For 11 crystals that contain lithium, the maximum atomic spin moments were calculated with PBE, using Quantum ESPRESSO. The results are gathered in the table below. Unlike the other columns, the mean atomic mass does not come from the calculations but from the formula of each crystal.

```
crystal	structure	max. spin moment of an atom (μB)	mean atomic mass (u)
Li2NbNi3O8	P6_3mc	0.74	29.35
LiCo6N4	P-6m2	0.87	37.87
LiRuF6	R-3	1.56	27.75
LiCrO2	C2/m	2.31	22.73
Li3Co4O4F3	I4/mmm	2.52	26.97
Li2FeNiO4	I-4m2	2.82	24.05
LiMnO2	Pmmn	3.03	23.47
LiMnO2	P-1	3.06	23.47
Li2TaMn3O8	C2/m	3.18	34.83
NaLiMn2S4	Pmm2	3.68	33.51
LiFe2AgO4	P2/m	3.84	36.31
```

No clear connection between the mean atomic mass and the maximum atomic spin moment can be seen among the crystals listed. Of all the crystals listed, LiFe2AgO4 has the largest maximum atomic spin moment, at 3.84 μB. The smallest maximum atomic spin moment belongs to Li2NbNi3O8, at 0.74 μB.